Calculated mean nearest-neighbour distance, density of states near the Fermi level and density for 9 crystals that contain molybdenum are given in the table. The calculations used PBE as implemented in VASP. For clarity, the mean atomic mass is derived from the formula and is not a calculated result.

\begin{tabular}{lrrrrr}
\hline
crystal & structure & mean nearest-neighbour distance (Å) & DOS within 0.2 eV of the Fermi level (states/eV per atom) & mean atomic mass (u) & density (g/cm³) \\
\hline
VMoB2 & I4\_1md & 2.057 & 0.440 & 42.1 & 7.171 \\
MnMoN2 & P-6m2 & 2.127 & 0.524 & 44.7 & 7.730 \\
TaNb3Mo2C3 & P3m1 & 2.161 & 0.405 & 76.4 & 9.334 \\
Ti4MoC5 & R-3m & 2.164 & 0.257 & 34.7 & 5.655 \\
SrMoO3 & cubic perovskite & 2.166 & 0.379 & 46.3 & 6.005 \\
Mo2N & P6\_3/mmc & 2.172 & 0.823 & 68.6 & 9.377 \\
Mo3Ge & Pm-3n & 2.554 & 0.540 & 90.1 & 9.796 \\
AlMo3 & Pm-3n & 2.557 & 0.463 & 78.7 & 8.527 \\
CuRh2Mo2 & I4mm & 2.688 & 0.802 & 92.3 & 10.705 \\
\hline
\end{tabular}

The density and the density of states near the Fermi level broadly rise together. Crystals with a higher density mostly also have a higher density of states near the Fermi level. An exception is TaNb3Mo2C3: its density (9.334 g/cm³) is higher than that of MnMoN2 (7.730 g/cm³), yet its density of states near the Fermi level (0.405 states/eV per atom) is lower than that of MnMoN2 (0.524 states/eV per atom). Although the density is almost identical for TaNb3Mo2C3 (9.334 g/cm³) and Mo2N (9.377 g/cm³), the density of states near the Fermi level differs markedly: 0.405 states/eV per atom against 0.823 states/eV per atom. At the upper end of the density of states near the Fermi level values is Mo2N with 0.823 states/eV per atom. At the lower end is Ti4MoC5 with 0.257 states/eV per atom.